The values in the table were obtained from PET-MAD-S 1.6 calculations in UPET and cover the longitudinal speed of sound and Poisson's ratio of 11 crystals of space group Pm that contain phosphorus. The column for mean atomic mass was filled in from the formulas, not from the calculations.

```
crystal        longitudinal speed of sound (km/s)  Poisson's ratio  mean atomic mass (u)
Ga3In3Sb5P                                    3.9             0.27                  99.5
In4SbAs2P                                     4.0             0.30                  95.2
Al2In8Sb3AsP6                                 4.4             0.30                  79.9
Ga4SbAs2P                                     4.7             0.23                  72.7
Ga8Sb2As3P3                                   4.9             0.23                  69.9
Al2In2As3P                                    4.9             0.27                  67.4
Al2GaInSbAsP2                                 5.1             0.27                  62.1
Al4Sb2AsP                                     5.3             0.26                  57.2
Al4SbAs2P                                     5.7             0.26                  51.3
Ca12AsP3N4                                    6.6             0.23                  35.2
Al7GaP8                                       7.6             0.25                  31.6
```

Of the crystals in the table, Al7GaP8 had the highest longitudinal speed of sound, at 7.6 km/s, and Ga3In3Sb5P the lowest longitudinal speed of sound, at 3.9 km/s. The longitudinal speed of sound and the mean atomic mass mostly ran in opposite directions: crystals with a higher longitudinal speed of sound generally showed a lower mean atomic mass. The longitudinal speed of sound decreased step by step along Al4SbAs2P 5.7 km/s, Ga4SbAs2P 4.7 km/s, In4SbAs2P 4.0 km/s, where only one element changed, going down its group.